Crystals of space group P4/mmm that contain nitrogen, calculated elastic constant C13 and mean nearest-neighbour distance

Calculated with PET-OMAD-S in UPET: elastic constant C13 and mean nearest-neighbour distance for 13 crystals of space group P4/mmm that contain nitrogen. The mean atomic mass is fixed by the formula and is not a result of the runs.

| crystal | C13 (GPa) | mean atomic mass (u) | mean nearest-neighbour distance (Å) |
|---|---|---|---|
| Hf2SN | 62.00 | 101 | 2.41 |
| HfTaCN | 101.82 | 96 | 2.23 |
| TaMoN2 | 175.84 | 76 | 2.17 |
| TaNbN2 | 178.35 | 75 | 2.19 |
| MgZr2IN3 | 26.12 | 54 | 2.29 |
| Nb4CN3 | 140.65 | 53 | 2.18 |
| MgZr2BrN3 | 50.45 | 47 | 2.24 |
| CaMg2SbN | 26.50 | 45 | 2.41 |
| TiNbCN | 113.23 | 42 | 2.17 |
| AlMoN2 | 201.79 | 38 | 2.08 |
| ZrSiN2 | 101.58 | 37 | 2.22 |
| CaMg2PN | 25.49 | 27 | 2.31 |
| Al5GaN6 | 169.37 | 24 | 2.02 |

On the whole, mean nearest-neighbour distance runs against elastic constant C13: the higher the elastic constant C13, the smaller the mean nearest-neighbour distance, with exceptions. Compare Hf2SN and MgZr2IN3. Hf2SN has a higher elastic constant C13 (62.00 GPa vs 26.12 GPa), but its mean nearest-neighbour distance is larger: 2.41 Å vs 2.29 Å. Elastic constant C13 spans from 25.49 GPa for CaMg2PN to 201.79 GPa for AlMoN2.